The numbers below are calculated, not measured. They give volume per atom and density for 9 crystals of four elements, from HSE06 runs in the unnamed code. The mean atomic mass is not a result of the runs. It comes from the formula.

```
crystal,structure,mean atomic mass (u),volume per atom (Å³),density (g/cm³)
LaZnAuAs2,P3m1,110.2,22.7,8.06
Al3CuP2Se2,P-4m2,45.5,21.2,3.57
Sc2FeGe2Sn4,I4/mmm,85.1,21.0,6.72
Ba2Sr2CaO5,Cm,57.0,18.1,5.23
ZrTi3Ni4Ge4,P-43m,63.3,15.2,6.93
Ni7Cu4PdSn4,Pmmm,77.9,13.4,9.67
HfTiCN,P4mm,63.1,11.0,9.56
TaNb4C2N3,P-6m2,61.9,10.9,9.40
TiTaCN,R3m,63.7,10.3,10.31
```

Of all these crystals, TiTaCN has the highest density and Al3CuP2Se2 the lowest. The values are 10.31 g/cm³ and 3.57 g/cm³. Volume per atom and density tend to go opposite ways. Where the volume per atom is larger, the density is usually lower. It doesn't hold for every pair. LaZnAuAs2 has a volume per atom of 22.7 Å³ and Ba2Sr2CaO5 one of 18.1 Å³. Still, the density of LaZnAuAs2 (8.06 g/cm³) is higher than that of Ba2Sr2CaO5 (5.23 g/cm³). LaZnAuAs2 comes out denser than Ba2Sr2CaO5. Its volume per atom is larger, but its mean atomic mass is higher: 110.2 u against 57.0 u. That is the whole reason. Of these crystals, 3 contain carbon. Their mean density is 9.76 g/cm³, against 6.70 g/cm³ for the rest. Calculations like these cannot show that every crystal here can be made. Some of them are only known on paper.